Calculated formation energy and minimum optical phonon frequency of crystals that contain silver

This table gives calculated formation energy and minimum optical phonon frequency for 8 crystals that contain silver. The method is PBE, and the program is SIESTA.

```
crystal                   formation energy (eV/atom)  min. optical phonon at Γ (cm⁻¹)
AlAgRhRu (F-43m)                             -0.0366                            148.9
AlCoAg (I4mm)                                -0.0570                            131.9
AgWO3 (cubic perovskite)                     -1.4588                             93.2
ScAgF4 (R-3m)                                -3.1299                             84.9
KNa2AgO2 (I4mm)                              -1.0579                             72.8
La2AgAu4Sn (R-3m)                            -0.6257                             40.3
In4Ag (Ccce)                                  0.0215                             23.6
Mg2ZnAg3 (R-3m)                              -0.1462                            -34.3
```

For these crystals, the formation energy and the minimum optical phonon frequency appear unrelated. AlAgRhRu has the highest minimum optical phonon frequency in the table, 148.9 cm⁻¹, and Mg2ZnAg3 has the lowest, at -34.3 cm⁻¹. In the phonon table, a negative frequency stands for an imaginary one. An imaginary frequency means the structure is not stable in this form.